### Density and volume per atom of crystals that contain aluminium

For 13 crystals that contain aluminium I calculated the density and volume per atom with PBEsol+D3(BJ) in VASP 6.6.1. The results are in the table that follows. Unlike the calculated columns, the mean atomic mass needs nothing beyond the formula.

```
crystal     structure  density (g/cm³)  volume per atom (Å³)  mean atomic mass (u)
TiAl3          I4/mmm              3.6                  15.0                  32.2
AlSn          WC type              5.2                  23.5                  72.8
Ti3Al           P-6m2              4.5                  15.8                  42.6
TiAl          WC type              4.0                  15.5                  37.4
Ti2AlC       P6_3/mmc              4.2                  13.2                  33.7
Al2Pt    antifluorite              8.3                  16.6                  83.0
AlN          wurtzite              3.3                  10.3                  20.5
Al2O3            R-3c              4.0                   8.4                  20.4
Al2Cu          I4/mcm              4.7                  13.9                  39.2
MgAl2C2         P-3m1              3.1                  11.1                  20.5
AlN         rock salt              4.2                   8.1                  20.5
ScAl3      Cu3Au type              3.2                  16.2                  31.5
Al2Cu          I4/mmm              4.3                  15.2                  39.2
```

No crystal in the table exceeds AlSn in volume per atom (23.5 Å³), and none falls below AlN (rock salt) (8.1 Å³). Sorting the table by volume per atom puts most crystals in a similar order by mean atomic mass, so a larger volume per atom usually means a higher mean atomic mass. I find that ScAl3 and Al2Cu (I4/mcm) break the tendency. ScAl3 has the larger volume per atom (16.2 Å³ to 13.9 Å³), while its mean atomic mass, 31.5 u, is lower than that of Al2Cu (I4/mcm), 39.2 u.